### Table of crystals that contain hafnium with minimum direct gap, density and volume per atom

Here we collect minimum direct gap, density and volume per atom of 6 crystals that contain hafnium, each value calculated with r2SCAN+rVV10 using VASP.

```
crystal         structure  minimum direct gap (eV)  density (g/cm³)  volume per atom (Å³)
HfO2               rutile                      4.5             9.45                12.333
Mg4HfN4             P-43m                      3.4             4.76                12.860
HfPbO3   cubic perovskite                      2.9            10.38                13.875
MgHfN2               R-3m                      2.8             8.66                11.067
HfSnS4               P3m1                      2.1             5.16                22.811
ZrHfSe4              P2/m                      0.9             6.37                25.454
```

We see a general tendency for a larger volume per atom to go with a smaller minimum direct gap. Not every pair follows the pattern. For Mg4HfN4 and MgHfN2, the volumes per atom are 12.860 Å³ and 11.067 Å³, so Mg4HfN4 has the larger volume per atom, yet the minimum direct gaps are 3.4 eV and 2.8 eV, and the minimum direct gap of Mg4HfN4 is the larger one. Among these crystals, ZrHfSe4 shows the largest volume per atom (25.454 Å³), while MgHfN2 shows the smallest (11.067 Å³).